### Computed linear thermal expansion coefficient at 300 K and bulk modulus for crystals of space group Pm-3m

This table covers 11 crystals of space group Pm-3m. Its columns give the linear thermal expansion coefficient at 300 K and bulk modulus, computed with PET-OMAD-S using UPET.

```
crystal	linear thermal expansion at 300 K (×10⁻⁶/K)	bulk modulus (GPa)
Hf3TiC4	6.60	235
Sc4BiSb3	12.46	67
Y4As3P	7.01	85
La4P3Se	18.70	64
Sc3InC	7.67	99
La4P3S	12.45	80
Ti3CdC	7.32	147
Ti3AlN4	2.82	283
MgNi3C	10.28	184
KNa3Br4	44.14	20
La4P3Te	9.63	79
```

In the table, KNa3Br4 has the largest linear thermal expansion coefficient at 300 K. That value is 44.14 ×10⁻⁶/K. At the other end sits Ti3AlN4, with 2.82 ×10⁻⁶/K. The bulk modulus and the linear thermal expansion coefficient at 300 K tend to go opposite ways. A higher bulk modulus usually comes with a smaller linear thermal expansion coefficient at 300 K. There can be exceptions. Not every pair follows this. For MgNi3C, the bulk modulus is 184 GPa, above the 85 GPa of Y4As3P. But the linear thermal expansion coefficient at 300 K of MgNi3C is 10.28 ×10⁻⁶/K, which is larger than the 7.01 ×10⁻⁶/K of Y4As3P.